# Computed values: mean nearest-neighbour distance and band gap of sheets that contain chlorine

Here are 8 sheets that contain chlorine. For each one the table gives the mean nearest-neighbour distance and band gap. These are calculated values, from rev-vdW-DF2 runs in Quantum ESPRESSO 7.5.

| crystal | form | mean nearest-neighbour distance (Å) | band gap (eV) |
|---|---|---|---|
| MgCl2 | single layer | 2.5139 | 5.9 |
| CaCl2 | 2 layers | 2.7433 | 5.5 |
| CdSiCl6 | single layer | 2.2932 | 3.7 |
| CdCl2 | turned 180°, Cl over Cl | 2.6588 | 3.6 |
| PbCl2 | single layer | 2.9259 | 3.0 |
| Ge2NCl | 2 layers | 2.1512 | 1.0 |
| YCl | single layer | 2.7662 | 0.0 |
| GaCCl | single layer | 2.0146 | 0.0 |

Sorting by mean nearest-neighbour distance does not sort by band gap. In this set they seem unrelated. PbCl2 has the largest mean nearest-neighbour distance in the table, at 2.9259 Å. GaCCl has the smallest mean nearest-neighbour distance, at 2.0146 Å.